For 7 crystals that contain sulfur, band gap, elastic constant C11 and elastic constant C12 were calculated with PBE using VASP 6.6.1. The results are listed below.

```
crystal	structure	band gap (eV)	C11 (GPa)	C12 (GPa)
CsAlS2	Fd-3m	1.76	45	34.3
Sc3CuSe2S3	P-62m	1.36	68	57.2
La2CdS4	spinel	1.14	74	42.7
Cd3TeS2	I-4m2	0.50	74	27.5
Pb2TeS	R-3m	0.64	77	24.6
Ag2SnAs2S6	P-3	0.00	96	35.9
AsS	rock salt	0.00	118	53.8
```

The table shows a tendency for band gap to be smaller where elastic constant C11 is higher. Pb2TeS and Cd3TeS2 do not fit this pattern. Elastic constant C11 is higher for Pb2TeS (77 GPa against 74 GPa), while its band gap is larger (0.64 eV against 0.50 eV).